Below are density, Poisson's ratio and mean nearest-neighbour distance for 12 crystals of space group C2/m. All numbers come from our own SevenNet-0 calculations in SevenNet.

| crystal | density (g/cm³) | Poisson's ratio | mean nearest-neighbour distance (Å) |
|---|---|---|---|
| NiBi2 | 11.020 | 0.4140 | 2.722 |
| Ni2PtRh2Ru | 12.870 | 0.3849 | 2.616 |
| Y3Ga2Ir2Sb2 | 8.904 | 0.3774 | 2.705 |
| Zn4Te2SeS | 6.188 | 0.3633 | 2.699 |
| Zr3Ti2NbN6 | 6.676 | 0.3359 | 2.186 |
| HfTi2TaO8 | 6.952 | 0.3229 | 2.009 |
| Sr2SiN2Cl2 | 3.109 | 0.3218 | 2.294 |
| Cs3Mg3Br7Cl2 | 3.687 | 0.3053 | 2.865 |
| Na3Ti2CoO6 | 4.085 | 0.3036 | 2.102 |
| La8TeSe2SO8 | 6.101 | 0.2925 | 2.545 |
| YSc4InN6 | 5.264 | 0.2867 | 2.254 |
| Na3LiH8Cl4O4 | 1.755 | 0.2768 | 1.490 |

The Poisson's ratio spans from 0.2768 for Na3LiH8Cl4O4 to 0.4140 for NiBi2. We see a general tendency for a higher Poisson's ratio to go with a higher density.

Not every pair follows the pattern. For Sr2SiN2Cl2 and La8TeSe2SO8, the Poisson's ratios are 0.3218 and 0.2925, so Sr2SiN2Cl2 has the higher Poisson's ratio, yet the densities are 3.109 g/cm³ and 6.101 g/cm³, and the density of Sr2SiN2Cl2 is the lower one. One more counterexample comes from Zn4Te2SeS and HfTi2TaO8. For Poisson's ratio, we get 0.3633 for Zn4Te2SeS and 0.3229 for HfTi2TaO8. For density, we get 6.188 g/cm³ for Zn4Te2SeS and 6.952 g/cm³ for HfTi2TaO8. So Zn4Te2SeS has the higher Poisson's ratio but the lower density.